Computed densities of states near the Fermi level: crystals of space group I4/mmm that contain iron

We calculated the densities of states near the Fermi level for 7 crystals of space group I4/mmm that contain iron and collected the results in the table below. The method was LDA, and the program was VASP 6.6.1. As a first step, done beforehand, the crystal structures had been relaxed with PBEsol. Unlike the other columns, the mean atomic mass needed no calculation. We worked it out from the formula.

```
crystal	mean atomic mass (u)	DOS within 0.2 eV of the Fermi level (states/eV per atom)
La2FeO4	57	0.33
BaFe2As2	80	0.67
YFe2Si2	51	0.92
Al3Fe2	39	0.95
FeNi2	58	0.97
Fe4Co	56	0.97
FeNi3	58	1.04
```

Looking down the density of states near the Fermi level column, we found the largest value for FeNi3 (1.04 states/eV per atom) and the smallest for La2FeO4 (0.33 states/eV per atom). We also compared the density of states near the Fermi level with the mean atomic mass, but in this table the two showed no clear relation.